# Computed bulk modulus, minimum optical phonon frequency and Young's modulus for a set of crystals that contain germanium

The table below lists the bulk modulus, minimum optical phonon frequency and Young's modulus of 11 crystals that contain germanium. All values were calculated with PBEsol using VASP 6.6.1.

```
crystal       structure  bulk modulus (GPa)  min. optical phonon at Γ (cm⁻¹)  Young's modulus (GPa)
CsGeI2Br             Cm                  14                             19.2                     20
BaLiAgGeSe4         I-4                  39                             39.0                     44
NaGe3        Cu3Au type                  56                            -63.9                     50
Sc3GeSn           Pm-3m                  67                             45.6                    100
SiGe           P6_3/mmc                  81                             60.9                    137
ZnGeN2              R3m                 163                            120.1                    201
Ni4Si3Ge             R3                 185                            106.3                    132
GeSnO4           I4_1/a                 190                            111.9                    153
NiRuSiGe         Pmn2_1                 195                            102.0                    260
ZrGe2SnO8          Cmmm                 214                             87.0                    271
SiGe2SnO8          Pmmm                 232                            111.1                    322
```

If we compare the minimum optical phonon frequency with the Young's modulus, we see a general tendency for a higher minimum optical phonon frequency to come with a higher Young's modulus. GeSnO4 and ZrGe2SnO8 are one example that goes against this tendency. GeSnO4 has the higher minimum optical phonon frequency (111.9 cm⁻¹ against 87.0 cm⁻¹), but its Young's modulus is lower: 153 GPa against 271 GPa. The same kind of exception appears for ZnGeN2 and SiGe2SnO8. Although the minimum optical phonon frequency of ZnGeN2 (120.1 cm⁻¹) is higher than that of SiGe2SnO8 (111.1 cm⁻¹), the Young's modulus of ZnGeN2 (201 GPa) is lower than that of SiGe2SnO8 (322 GPa). On average, the minimum optical phonon frequency is 103.3 cm⁻¹ for the 3 crystals that contain oxygen and 53.6 cm⁻¹ for the rest. The minimum optical phonon frequency ranges from -63.9 cm⁻¹ for NaGe3 to 120.1 cm⁻¹ for ZnGeN2. Although GeSnO4 and SiGe2SnO8 differ little in minimum optical phonon frequency (111.9 cm⁻¹ against 111.1 cm⁻¹), their Young's moduli are clearly apart: 153 GPa against 322 GPa.

In the table of phonon frequencies, a negative value stands for an imaginary frequency. An imaginary frequency means that the structure is not stable in this form. Whether all of these crystals can be made is a question that calculations of this kind leave open, and some of them exist only on paper.